## Crystals of space group Pm that contain antimony and their transverse speed of sound, density and shear modulus

Calculations with MACE-MPA-0 in MACE provided the transverse speed of sound, density and shear modulus for the 10 crystals of space group Pm that contain antimony in the following table.

| crystal | transverse speed of sound (km/s) | density (g/cm³) | shear modulus (GPa) |
|---|---|---|---|
| Al2Ga2SbP3 | 3.194 | 3.73 | 38.09 |
| Al2Ga2SbAs3 | 2.593 | 4.51 | 30.32 |
| Al2In2SbAs2P | 2.400 | 4.55 | 26.18 |
| AlGa2InSb3P | 2.219 | 4.86 | 23.95 |
| Al2Ga2SbN3 | 2.683 | 4.96 | 35.71 |
| Al2GaIn3Sb3As3 | 2.116 | 4.97 | 22.23 |
| Ga3InSbAs2P | 2.264 | 5.00 | 25.66 |
| Ga3In5Sb4P4 | 2.149 | 5.02 | 23.18 |
| AlGaIn4Sb6 | 1.922 | 5.25 | 19.39 |
| In4Au4Sn3Sb | 1.201 | 9.30 | 13.41 |

At 9.30 g/cm³, the density of In4Au4Sn3Sb is the highest in the table, while Al2Ga2SbP3 has the lowest, 3.73 g/cm³. There is a tendency for the transverse speed of sound to be lower where the density is higher. For Al2Ga2SbN3 and Al2In2SbAs2P, the tendency is reversed. Although Al2Ga2SbN3 has the higher density (4.96 g/cm³ against 4.55 g/cm³), its transverse speed of sound of 2.683 km/s is higher than that of Al2In2SbAs2P, 2.400 km/s. Down one group of the periodic table, the density does not change in one direction throughout: Al2Ga2SbN3 4.96 g/cm³, Al2Ga2SbP3 3.73 g/cm³, Al2Ga2SbAs3 4.51 g/cm³. Split by whether they contain aluminium, the crystals give mean values of density of 4.69 g/cm³ for the 7 that do and 6.44 g/cm³ for those that do not.